Computed values of distance to the site's neighbours, density of states near the Fermi level, change in volume per atom and substitution energy for point defects in crystals that contain magnesium

The table below lists the distance to the site's neighbours, density of states near the Fermi level, change in volume per atom and substitution energy of 8 point defects in crystals that contain magnesium, all of which were calculated with r2SCAN in the unnamed code.

```
crystal,crystal structure,defect,mean distance to neighbours (Å),DOS within 0.4 eV of the Fermi level (states/eV per atom),change in volume (%),substitution energy (eV)
YMgAg,P-62m,"Zr-doped, cell of 27 atoms",3.197,0.80,-1.6,1.01
Mg3Sc2Ru,P4/mmm,"Cd-doped, cell of 54 atoms",3.121,0.42,-0.4,-0.26
Mg6GaSb,Pmm2,"Si-doped, cell of 32 atoms",3.052,0.40,-1.9,0.70
Mg2AgPd,P4/mmm,"Li-doped, cell of 32 atoms",3.030,0.33,0.2,0.12
Mg2TaPt3,P4/mmm,"Cd-doped, cell of 24 atoms",2.845,0.41,1.0,0.91
Ba2MgGa7,P-4m2,"Sn-doped, cell of 40 atoms",2.778,0.26,0.6,-0.08
MgPt5P,P4/mmm,"Se-doped, cell of 28 atoms",2.512,0.35,1.5,2.08
MgB2,P6/mmm,"Ga-doped, cell of 72 atoms",2.009,0.21,2.1,2.14
```

Crystals with a higher density of states near the Fermi level tend to have a larger distance to the site's neighbours as well, although this is a general tendency and not a strict rule. Cd-doped Mg2TaPt3 does not follow this trend, however: its density of states near the Fermi level is higher than that of Si-doped Mg6GaSb (0.41 states/eV per atom against 0.40 states/eV per atom), yet its distance to the site's neighbours, 2.845 Å, is smaller than the 3.052 Å of Si-doped Mg6GaSb. Of all the crystals in the table, Zr-doped YMgAg has the highest density of states near the Fermi level at 0.80 states/eV per atom, while Ga-doped MgB2 has the lowest density of states near the Fermi level at 0.21 states/eV per atom.

It is assumed that the defects are neutral, and the energies correspond to exchanging atoms with the pure elements.